Work function and density of states near the Fermi level across films with (110) faces that contain ruthenium

Here are 12 films with (110) faces that contain ruthenium with their work function and density of states near the Fermi level. These values come from PBE calculations run in CP2K. The crystal structures were relaxed beforehand with PBEsol, not with the method used for these values.

| crystal | crystal structure | film | work function (eV) | DOS within 0.2 eV of the Fermi level (states/eV per atom) |
|---|---|---|---|---|
| Al6Ni5Ru5Ge4(110) | – | 10 Å, Ge at the surface | 4.8 | 0.35 |
| Al2NiRu(110) | P4/mmm | 10.5 Å | 4.9 | 0.52 |
| Al2NiAgRu(110) | I4mm | 6.3 Å | 4.7 | 0.53 |
| Al3NiRu(110) | I4mm | 4.3 Å | 4.8 | 0.55 |
| Al2RhRu(110) | P4/mmm | 8.4 Å | 4.8 | 0.62 |
| ZrRu(110) | CsCl type | 4.6 Å | 4.1 | 0.68 |
| Li2Hf3Ru5(110) | – | 11 Å, Li at the surface | 3.9 | 0.71 |
| Al4Co3Ru(110) | P4/mmm | 10.1 Å | 5.0 | 0.72 |
| YVRu2(110) | P4/mmm | 6.5 Å | 3.7 | 0.85 |
| TiAlRu2(110) | P4/mmm | 6.4 Å | 4.7 | 0.86 |
| AlGaIrRu(110) | P4mm | 6.3 Å | 4.9 | 0.90 |
| NiRu3(110) | Pmmm | 6.5 Å | 5.1 | 1.20 |

For these crystals, knowing the work function doesn't tell you much about the density of states near the Fermi level. Averaged over the 8 crystals that contain aluminium, the work function comes to 4.8 eV, compared with 4.2 eV for the remaining ones.